Work function, surface energy and mean nearest-neighbour distance across films with (10-11) faces that contain tellurium

What this table holds is the work function, surface energy and mean nearest-neighbour distance of 6 films with (10-11) faces that contain tellurium. None of it is measured: every value comes from PBEsol calculations run in the unnamed code.

| crystal | crystal structure | film | work function (eV) | surface energy (J/m²) | mean nearest-neighbour distance (Å) |
|---|---|---|---|---|---|
| Ag4Te3(10-11) | R-3m | 7.2 Å | 5.064 | 0.248 | 2.6712 |
| SnSb2Te2S2(10-11) | R-3m | 10.6 Å | 4.433 | 0.268 | 2.7029 |
| GeBi2Te2Se2(10-11) | R-3m | 10.7 Å | 4.583 | 0.279 | 2.7647 |
| GeSb2Te4(10-11) | R-3m | 11.3 Å | 4.798 | 0.373 | 2.8488 |
| Te(10-11) | P3_121 | 9.6 Å | 4.379 | 0.242 | 2.8877 |
| In4Te3(10-11) | R-3m | 7.4 Å | 4.179 | 0.375 | 2.9729 |

- If you sort by work function, the mean nearest-neighbour distances tend to drop as you go, so a larger work function mostly goes with a smaller mean nearest-neighbour distance.
- Compare GeSb2Te4(10-11) with SnSb2Te2S2(10-11). The work function is larger for GeSb2Te4(10-11) (4.798 eV against 4.433 eV), but the mean nearest-neighbour distance of GeSb2Te4(10-11) is larger (2.8488 Å against 2.7029 Å).
- Ag4Te3(10-11) comes out with the largest work function in the table, 5.064 eV, while In4Te3(10-11) has the smallest, 4.179 eV.